### Crystals of three elements: density and mean nearest-neighbour distance

For 17 crystals of three elements I calculated the density and mean nearest-neighbour distance with PBEsol, using Quantum ESPRESSO. The results are in the table below.

| crystal | structure | density (g/cm³) | mean nearest-neighbour distance (Å) |
|---|---|---|---|
| Sc6FeSb2 | P-62m | 5.0 | 2.7952 |
| Zn3PbTe4 | P-43m | 5.9 | 2.7175 |
| K2PdBr4 | P4/mmm | 3.6 | 2.7046 |
| Cd6As3P | R-3m | 6.2 | 2.6835 |
| Na3CrBr6 | P-31c | 3.5 | 2.6286 |
| In4BiP3 | P-43m | 5.6 | 2.6141 |
| TiOsAs | P31m | 11.6 | 2.5315 |
| MnAlCo2 | I4/mmm | 7.5 | 2.4539 |
| Ga3AsP2 | P3m1 | 4.6 | 2.3688 |
| Si3Pb3P8 | P-6 | 4.4 | 2.3685 |
| Ni2SiGe | P2_1 | 7.6 | 2.3604 |
| Si4GeC | P3m1 | 3.2 | 2.1669 |
| TaNb4N5 | C2/m | 9.8 | 2.1543 |
| BaTiO3 | R3m | 6.1 | 2.0582 |
| ZrTi3H8 | I4/mmm | 4.5 | 1.9193 |
| ZnSe2C2 | Pc | 5.4 | 1.8136 |
| Si2GeN4 | P1 | 3.9 | 1.7479 |

The largest mean nearest-neighbour distance in the table belongs to Sc6FeSb2 (2.7952 Å), the smallest to Si2GeN4 (1.7479 Å). I see no clear relation between mean nearest-neighbour distance and density in this table. Si4GeC and TaNb4N5 are close in mean nearest-neighbour distance, at 2.1669 Å and 2.1543 Å, yet their densities are 3.2 g/cm³ and 9.8 g/cm³.